The table below lists the ionisation energy, band gap and mean nearest-neighbour distance of 14 films that contain gallium, calculated with PBE in the unnamed code.

| crystal | crystal structure | film | ionisation energy (eV) | band gap (eV) | mean nearest-neighbour distance (Å) |
|---|---|---|---|---|---|
| GaSb(110) | – | 9 Å, Sb at the surface | 4.3 | 0.38 | 2.6542 |
| Ga5In10As11P4(11-20) | – | 11 Å, P at the surface | 5.0 | 0.67 | 2.5335 |
| Ga2InAs3(100) | Imm2 | 10.2 Å | 4.9 | 0.79 | 2.5073 |
| GaIn4P5(11-20) | R3m | 8.3 Å | 5.3 | 1.30 | 2.4962 |
| AlGa2In2As5(11-20) | R3m | 4.2 Å | 5.3 | 1.64 | 2.4866 |
| Ga3As2P(100) | Imm2 | 6.0 Å | 5.1 | 0.39 | 2.4088 |
| AlGa2P3(010) | – | 12 Å, P at the surface | 5.5 | 1.20 | 2.3607 |
| GaP(11-20) | wurtzite | 9.7 Å | 5.5 | 1.59 | 2.3542 |
| GaAlP2(11-20) | P3m1 | 9.7 Å | 5.6 | 1.65 | 2.3518 |
| Ga2S3(11-20) | R-3c | 9.3 Å | 6.3 | 0.69 | 2.3102 |
| ScAlGaN3(010) | C2/c | 4.6 Å | 4.1 | 0.86 | 2.0635 |
| LuGaO3(11-20) | R3c | 5.4 Å | 6.3 | 2.53 | 1.9680 |
| AlGaPN(11-20) | R3m | 8.7 Å | 4.6 | 0.27 | 1.9540 |
| Ga2O3(11-20) | R-3 | 10.2 Å | 7.6 | 2.02 | 1.8549 |

The band gap was largest for LuGaO3(11-20) (2.53 eV) and smallest for AlGaPN(11-20) (0.27 eV). Crystals with a larger band gap generally had a higher ionisation energy as well. Against the tendency, AlGa2In2As5(11-20) shows a larger band gap than Ga2S3(11-20) (1.64 eV vs. 0.69 eV), while its ionisation energy is lower (5.3 eV vs. 6.3 eV).